Each row below is one of 12 crystals that contain gallium, with its Debye temperature, Young's modulus and maximum zone-centre phonon frequency without LO shift as calculated by VASP using PBEsol.

| crystal | structure | elastic Debye temperature (K) | Young's modulus (GPa) | max. phonon at Γ, no LO shift (cm⁻¹) |
|---|---|---|---|---|
| AlGa2N3 | Immm | 812.8 | 410.84 | 605 |
| LuGa2BiO6 | P4/mmm | 487.4 | 255.32 | 772 |
| GaBSbN | Pmn2_1 | 470.5 | 184.07 | 908 |
| GaIn2AsP2 | Imm2 | 306.5 | 90.80 | 331 |
| Ga2SbAs | R3m | 283.2 | 86.94 | 250 |
| Al2Ga3Sb4As | Cm | 277.8 | 80.51 | 321 |
| Al3GaSb4 | Pm | 270.7 | 73.03 | 317 |
| GaIn2Sb2P | I-4m2 | 239.3 | 68.59 | 285 |
| Ga4InSb5 | I-4 | 239.2 | 70.79 | 215 |
| AlGaInSb3 | Cm | 238.9 | 67.38 | 307 |
| Ga2TeS | R-3m | 229.9 | 57.53 | 164 |
| NaGaSe2 | I-42d | 168.2 | 23.98 | 254 |

Crystals with a higher maximum zone-centre phonon frequency without LO shift tend to have a higher Debye temperature as well, though not in every case. The trend does not hold for AlGaInSb3 and Ga2SbAs. AlGaInSb3 has a higher maximum zone-centre phonon frequency without LO shift than Ga2SbAs (307 cm⁻¹ and 250 cm⁻¹). Its Debye temperature of 238.9 K is still lower than the 283.2 K of Ga2SbAs. The highest maximum zone-centre phonon frequency without LO shift in this set belongs to GaBSbN (908 cm⁻¹). The lowest belongs to Ga2TeS (164 cm⁻¹).